I calculated the effective electron mass and band gap of 12 crystals that contain oxygen with PBEsol. The program used was Quantum ESPRESSO 7.5. The results are collected in the table. The crystal structures had been relaxed with PBE before these calculations.

```
crystal           structure  electron mass (mₑ)  band gap (eV)
Y2Si2O7                C2/m               0.505            4.7
BaAl2B2O7               R32               0.539            4.6
LaBO3                P2_1/m               1.913            4.1
YScO3              P6_3/mmc               0.512            3.2
BaZrO3     cubic perovskite               0.499            3.1
LaNbPb2O6              C2/m               0.356            1.9
HgSO4                 F-43m               0.438            1.4
SrTi2SnO6              P4mm               0.879            1.2
Zn2GeSnO6                R3               0.179            1.1
SiSn3O8                 R-3               0.149            0.9
ZnCdSn2O6                Cm               0.171            0.8
Cd2GeSnO6                R3               0.135            0.5
```

Crystals with a larger band gap tend to have a larger effective electron mass as well. This is a general trend and not a strict rule. Comparing Y2Si2O7 and SrTi2SnO6 shows an exception. The band gap is larger for Y2Si2O7 (4.7 eV) than for SrTi2SnO6 (1.2 eV). The effective electron mass, however, is smaller for Y2Si2O7 (0.505 mₑ) than for SrTi2SnO6 (0.879 mₑ).